# Table of minimum optical phonon frequency, maximum zone-centre phonon frequency without LO shift and band gap for crystals of space group P6_3mc that contain carbon

This entry collects the minimum optical phonon frequency, maximum zone-centre phonon frequency without LO shift and band gap of 10 crystals of space group P6_3mc that contain carbon. The values are results of PBE calculations performed with VASP 6.6.1. The mean atomic mass is not a result of the calculations. It follows directly from the chemical formula.

| crystal | min. optical phonon at Γ (cm⁻¹) | max. phonon at Γ, no LO shift (cm⁻¹) | mean atomic mass (u) | band gap (eV) |
|---|---|---|---|---|
| ZrSi2C3 | -39.03 | 844 | 31 | 0.65 |
| HfSi2C3 | -30.30 | 854 | 45 | 0.97 |
| WC | 28.37 | 698 | 98 | 0.00 |
| Ge3C | 51.51 | 599 | 57 | 0.00 |
| NbInC2 | 53.65 | 817 | 58 | 0.49 |
| TiSi2C3 | 58.42 | 840 | 23 | 1.14 |
| NbAlC2 | 85.95 | 830 | 36 | 0.57 |
| NbC | 97.29 | 643 | 52 | 0.00 |
| Si2GeC3 | 102.62 | 903 | 27 | 1.93 |
| NbMoCN | 132.40 | 665 | 54 | 0.00 |

As one element moves down its group, the band gap varies without a consistent direction: TiSi2C3 1.14 eV, ZrSi2C3 0.65 eV, HfSi2C3 0.97 eV. In general, a larger band gap is accompanied by a higher maximum zone-centre phonon frequency without LO shift, though the relation is not strict.

The tendency does not hold for TiSi2C3 and ZrSi2C3. With a band gap of 1.14 eV, TiSi2C3 lies above ZrSi2C3 at 0.65 eV, yet the maximum zone-centre phonon frequency without LO shift of TiSi2C3 is lower, with 840 cm⁻¹ against 844 cm⁻¹. Averaged over the 4 crystals that contain silicon, the band gap amounts to 1.17 eV. For the others, the average is 0.18 eV. The table lists phonon frequencies, with imaginary frequencies entered as negative numbers. Any such entry signifies that the structure is not stable as it stands.